Computed effective electron mass, elastic constant C33, minimum direct gap and shear modulus of crystals that contain lithium

Collected below are the effective electron mass, elastic constant C33, minimum direct gap and shear modulus of 6 crystals that contain lithium, obtained from PBE calculations carried out with GPAW.

```
crystal     structure  electron mass (mₑ)  C33 (GPa)  minimum direct gap (eV)  shear modulus (GPa)
LiAgBrCl       P4/mmm                0.28         55                      3.2                   11
LiAgCl2        P4/mmm                0.31         52                      3.5                   11
Li3SI              R3                0.35         48                      3.6                   16
Na2Li2SeS         R3m                0.30         44                      2.6                   12
Na2Li2TeSe        R3m                0.26         39                      2.1                    9
LiInTe2         P-4m2                0.13         32                      0.8                   11
```

The highest elastic constant C33 in the table, 55 GPa, belongs to LiAgBrCl, whereas LiInTe2 has the lowest, 32 GPa. Broadly speaking, elastic constant C33 and minimum direct gap move together: the crystals whose elastic constant C33 is higher mostly show a larger minimum direct gap. A comparison of LiAgBrCl with Li3SI runs the other way. With 55 GPa against 48 GPa, the elastic constant C33 of LiAgBrCl is higher, while its minimum direct gap, 3.2 eV against 3.6 eV, is smaller.